Minimum direct gaps of crystals that contain oxygen

Using GPAW 26.7.0, the minimum direct gaps of the 14 crystals that contain oxygen collected in this table were computed with PBE. For every crystal, the structure entering these calculations had first been relaxed with PBEsol. The mean atomic mass is not a calculated result but follows directly from the chemical formula.

| crystal | minimum direct gap (eV) | mean atomic mass (u) |
|---|---|---|
| In2O3 (Pnma) | 0.45 | 55.53 |
| Cd2SnO4 (Pbam) | 0.56 | 58.22 |
| Y3ScSi6N8O6 (Cm) | 2.98 | 28.68 |
| Al2Ga2Bi2O9 (Pbam) | 2.71 | 50.36 |
| Li2O (antifluorite) | 5.37 | 9.96 |
| Na2TaNbO6 (R3) | 2.66 | 41.58 |
| Zn3In2GeO8 (Cm) | 1.04 | 44.74 |
| ZnSiO3 (R32) | 3.66 | 28.29 |
| Ti2SnO6 (C222) | 3.52 | 34.49 |
| Sr2HfTiO6 (I4/m) | 2.85 | 49.76 |
| AlPO4 (I-4) | 6.04 | 20.33 |
| ZrGe3O8 (C222) | 2.61 | 36.43 |
| Y2TaNbO8 (Pnc2) | 3.16 | 48.30 |
| CaTi2ZnO6 (P4/mmm) | 1.17 | 29.72 |

In most cases, a larger minimum direct gap goes together with a lower mean atomic mass. Compared with CaTi2ZnO6, Y2TaNbO8 has a larger minimum direct gap (3.16 eV vs. 1.17 eV) and still a higher mean atomic mass (48.30 u vs. 29.72 u), contrary to the trend. Of all entries, In2O3 has the smallest minimum direct gap at 0.45 eV, whereas AlPO4 reaches 6.04 eV, the largest minimum direct gap listed.